The table collects HSEsol results from VASP for the maximum atomic spin moment and gap between filled and empty levels of 14 point defects in crystals that contain aluminium. We use crystal structures that were previously relaxed with r2SCAN.

| crystal | crystal structure | defect | max. spin moment of an atom (μB) | gap between filled and empty levels (eV) |
|---|---|---|---|---|
| ScAl2BiO6 | R3 | Bi vacancy, cell of 39 atoms | 0.22 | 0.7 |
| Sc2AlGaO6 | R3 | Sc vacancy (site 1 of 2), cell of 39 atoms | 0.64 | 1.3 |
| ScAlN2 | R3m | Al vacancy, cell of 27 atoms | 0.55 | 1.6 |
| ScAl5N6 | C2/m | C-doped, cell of 36 atoms | 0.28 | 0.0 |
| Al4As3P | Amm2 | P interstitial, cell of 65 atoms | 0.13 | 0.7 |
| Al2SiO5 | P-1 | Cd-doped, cell of 32 atoms | 0.29 | 0.6 |
| Al2Ga3N5 | R3m | Al vacancy (site 2 of 2), cell of 39 atoms | 0.56 | 1.2 |
| Li3AlH6 | R-3 | Hg-doped, cell of 40 atoms | 0.10 | 0.0 |
| GaAl3N4 | Pm | O-doped, cell of 32 atoms | 0.13 | 0.6 |
| Al4SbAs2P | I-4 | As vacancy (site 2 of 2), cell of 31 atoms | 0.04 | 0.3 |
| GaAlN2 | P3m1 | Fe-doped, cell of 32 atoms | 4.01 | 3.0 |
| MnAl2O4 | spinel | Fe-doped, cell of 56 atoms | 4.49 | 3.4 |
| AlBN2 | P3m1 | 25% Si | 0.14 | 0.6 |
| AlBAs2 | I2_12_12_1 | As vacancy (site 3 of 3), cell of 31 atoms | 0.16 | 0.0 |

The gap between filled and empty levels mostly increases along with the maximum atomic spin moment: a larger maximum atomic spin moment usually comes with a larger gap between filled and empty levels. The tendency does not hold for C-doped ScAl5N6 and the P interstitial in Al4As3P. With a maximum atomic spin moment of 0.28 μB, C-doped ScAl5N6 exceeds the P interstitial in Al4As3P (0.13 μB) in this respect, but its gap between filled and empty levels of 0.0 eV is smaller than that of the P interstitial in Al4As3P, which is 0.7 eV.